Crystals of three elements: minimum optical phonon frequency, electronic permittivity and effective hole mass

For 9 crystals of three elements, the minimum optical phonon frequency, electronic permittivity and effective hole mass were calculated with PBE+D3(BJ) in VASP and are given in the table.

| crystal | structure | min. optical phonon at Γ (cm⁻¹) | electronic relative permittivity | hole mass (mₑ) |
|---|---|---|---|---|
| LiAlBr4 | Cmmm | -56 | 3.89 | 1.1 |
| MgHgI4 | P-4m2 | 16 | 4.69 | 0.8 |
| Hf3SeS5 | P3m1 | 21 | 9.84 | 0.3 |
| Ag2SO4 | Fddd | 21 | 3.62 | 1.3 |
| W2Se3S | Pmn2_1 | 27 | 12.75 | 0.8 |
| Be2AsI | P3m1 | 52 | 6.65 | 0.4 |
| TlSbO2 | P4mm | 80 | 7.41 | 0.8 |
| WMoS4 | Pm | 149 | 12.40 | 0.7 |
| LiHO | P4/nmm | 289 | 2.37 | 1.8 |

Crystals with a higher electronic permittivity mostly have a smaller effective hole mass. W2Se3S goes against this: its electronic permittivity is higher than that of Be2AsI (12.75 against 6.65), yet its effective hole mass is larger (0.8 mₑ against 0.4 mₑ). Effective hole mass ranges from 0.3 mₑ for Hf3SeS5 to 1.8 mₑ for LiHO.

A negative value in the phonon column marks an imaginary frequency. The structure in this form is therefore not stable.